The following table contains calculated bulk modulus and lattice parameter a for 8 crystals of space group F-43m that contain fluorine. The calculations were done with PBEsol in GPAW 26.7.0.

\begin{tabular}{lrr}
\hline
crystal & bulk modulus (GPa) & a (Å) \\
\hline
CsKPdF6 & 16 & 8.69 \\
CsRbMnF6 & 17 & 8.71 \\
CsKPtF6 & 17 & 8.72 \\
CsKNiF6 & 20 & 8.55 \\
CsKSiF6 & 20 & 8.56 \\
RbKNiF6 & 21 & 8.25 \\
CsNaGeF6 & 29 & 8.50 \\
NaTlGeF6 & 36 & 8.29 \\
\hline
\end{tabular}

NaTlGeF6 has the highest bulk modulus in the table, at 36 GPa, while the lowest bulk modulus, 16 GPa, belongs to CsKPdF6. As a rule, though with some exceptions, I find a smaller lattice parameter a for crystals whose bulk modulus is higher. This does not hold for CsKPtF6 and CsKPdF6. Although the bulk modulus of CsKPtF6 is higher (17 GPa compared with 16 GPa), its lattice parameter a of 8.72 Å is larger than the 8.69 Å of CsKPdF6.